Table of minimum direct gaps for crystals that contain tellurium

Below you'll find 10 crystals that contain tellurium with their minimum direct gaps. These are calculated values. The method was HSE06@PBE, run in GPAW. The geometries come from an earlier relaxation with PBEsol. That is not the method behind the values here. The mean atomic mass column comes straight from the formula, not from any calculation.

```json
[
  {"crystal": "Ge2Bi2Te5", "structure": "Cm", "mean atomic mass (u)": 133.47, "minimum direct gap (eV)": 0.5},
  {"crystal": "Cd4HgTe5", "structure": "P3m1", "mean atomic mass (u)": 128.82, "minimum direct gap (eV)": 0.9},
  {"crystal": "In7Te10", "structure": "R32", "mean atomic mass (u)": 122.34, "minimum direct gap (eV)": 1.7},
  {"crystal": "CdTe", "structure": "P6_222", "mean atomic mass (u)": 120.00, "minimum direct gap (eV)": 0.9},
  {"crystal": "Ge2PbTe2Se", "structure": "P3m1", "mean atomic mass (u)": 114.44, "minimum direct gap (eV)": 0.8},
  {"crystal": "SrTe", "structure": "rock salt", "mean atomic mass (u)": 107.61, "minimum direct gap (eV)": 3.2},
  {"crystal": "ZnTe", "structure": "P6_222", "mean atomic mass (u)": 96.49, "minimum direct gap (eV)": 1.3},
  {"crystal": "MgTe", "structure": "zinc blende", "mean atomic mass (u)": 75.95, "minimum direct gap (eV)": 3.2},
  {"crystal": "LiSbTeO", "structure": "R3m", "mean atomic mass (u)": 68.07, "minimum direct gap (eV)": 2.1},
  {"crystal": "Ca4TeSe3", "structure": "Cm", "mean atomic mass (u)": 65.60, "minimum direct gap (eV)": 3.3}
]
```

Crystals with a larger minimum direct gap mostly have a lower mean atomic mass. It is a tendency, not a strict rule. Compare In7Te10 with Ge2PbTe2Se. In7Te10 has the larger minimum direct gap of the two, 1.7 eV against 0.8 eV. Its mean atomic mass is still higher, 122.34 u against 114.44 u. The minimum direct gap of Ca4TeSe3 is the largest here, 3.3 eV. The minimum direct gap of Ge2Bi2Te5 is the smallest, 0.5 eV.